Below, 9 crystals of two elements are listed together with their volume per atom and density, which were obtained from PET-OMAD-S+D3(BJ) calculations in UPET. It should be kept in mind that the mean atomic mass is given by the formula alone.

| crystal | structure | volume per atom (Å³) | mean atomic mass (u) | density (g/cm³) |
|---|---|---|---|---|
| MgTe | wurtzite | 32.0 | 75.95 | 3.94 |
| InBr | Cmcm | 28.6 | 97.36 | 5.66 |
| BeCl2 | Ibam | 20.7 | 26.64 | 2.13 |
| ZnSe | NiAs type | 17.8 | 72.18 | 6.73 |
| HfC | zinc blende | 15.3 | 95.25 | 10.32 |
| ZrO2 | Pbca | 13.0 | 41.07 | 5.26 |
| TiO2 | P4_2/nmc | 9.4 | 26.62 | 4.70 |
| CO2 | Ima2 | 9.2 | 14.67 | 2.66 |
| BeO | P4_2/mnm | 7.0 | 12.51 | 2.96 |

The volume per atom ranges from 7.0 Å³ for BeO to 32.0 Å³ for MgTe. Crystals with a higher mean atomic mass tend to have a larger volume per atom as well. This tendency is not followed by HfC and BeCl2. Although HfC has the higher mean atomic mass (95.25 u, compared with 26.64 u for BeCl2), its volume per atom of 15.3 Å³ is smaller than the 20.7 Å³ of BeCl2. The mean atomic mass of BeCl2, 26.64 u, is close to that of TiO2, 26.62 u. The volume per atom, however, is 20.7 Å³ for BeCl2 and 9.4 Å³ for TiO2. A mean volume per atom of 9.7 Å³ is found for the 4 crystals that contain oxygen, compared with 22.9 Å³ for the rest.